Calculated density of states near the Fermi level and maximum atomic spin moment are tabulated for 6 point defects in crystals that contain cobalt. Calculations were done with r2SCAN in the unnamed code. Prior to these calculations, all structures had been relaxed with LDA.

```
crystal   crystal structure                                                               defect  DOS within 0.4 eV of the Fermi level (states/eV per atom)  max. spin moment of an atom (μB)
CoO                    R-3m                                           Ga-doped, cell of 28 atoms                                                        0.5                               2.4
Fe3CoB2                Fmm2                    8.33% Mn, +1.6% biaxial strain in the (010) plane                                                        0.6                               2.5
Fe3CoNi8               P2/m                           Ni vacancy (site 5 of 5), cell of 23 atoms                                                        0.6                               3.1
CoNiCu2                P4mm  Au-doped, −3.6% biaxial strain in the (001) plane, cell of 36 atoms                                                        0.6                               1.9
Co3Pd                  Pmm2                                           Ni-doped, cell of 32 atoms                                                        0.7                               2.0
FeCoNi                 Imm2                                     B interstitial, cell of 28 atoms                                                        0.8                               2.8
```

Knowing the maximum atomic spin moment of a crystal here says little about its density of states near the Fermi level. The highest density of states near the Fermi level is found for the B interstitial in FeCoNi (0.8 states/eV per atom), the lowest for Ga-doped CoO (0.5 states/eV per atom).